### Calculated mean nearest-neighbour distance, density of states near the Fermi level and surface energy for films with (010) faces

The mean nearest-neighbour distance, density of states near the Fermi level and surface energy of 14 films with (010) faces were calculated with PBEsol in the unnamed code and are gathered in the table that follows.

```
crystal          crystal structure    film  mean nearest-neighbour distance (Å)  DOS within 0.2 eV of the Fermi level (states/eV per atom)  surface energy (J/m²)
NiSb2(010)                    Pnnm  12.5 Å                               2.4897                                                      0.529                   0.97
Sr3Fe2O5(010)                 Immm   7.6 Å                               2.0535                                                      0.441                   0.99
MgAl5(010)                    C2/m   7.3 Å                               2.7900                                                      0.481                   1.04
PdSi(010)                     Pnma   3.5 Å                               2.3252                                                      0.486                   1.56
MoAs2(010)                    C2/m   8.2 Å                               2.5300                                                      0.586                   1.63
NiPdSi2(010)                Pmn2_1  21.5 Å                               2.3307                                                      0.347                   1.94
TaAsP(010)                    C2/m  10.0 Å                               2.4399                                                      0.286                   2.00
Co2Pd4Si3(010)                Amm2  10.3 Å                               2.3317                                                      0.659                   2.25
CoPtSi2(010)                Pmc2_1   5.9 Å                               2.2642                                                      0.467                   2.37
Ta2Mo2AsP3(010)                 Cm   8.3 Å                               2.4412                                                      0.599                   2.65
Nb4As3P(010)                    Cm   5.1 Å                               2.4908                                                      0.830                   2.65
MnFeP2(010)                 Pmn2_1  15.5 Å                               2.2281                                                      0.749                   2.97
WMo(010)                      Cmmm   8.9 Å                               2.6531                                                      0.838                   3.36
TiW7(010)                     Cmmm  11.2 Å                               2.6833                                                      0.786                   3.40
```

There is a broad tendency for the surface energy to follow the density of states near the Fermi level, so that a higher density of states near the Fermi level mostly comes with a higher surface energy. Not every pair follows it, however. For NiSb2(010) the density of states near the Fermi level is 0.529 states/eV per atom and for TaAsP(010) it is 0.286 states/eV per atom, so NiSb2(010) has the higher density of states near the Fermi level, but its surface energy of 0.97 J/m² is lower than the 2.00 J/m² found for TaAsP(010).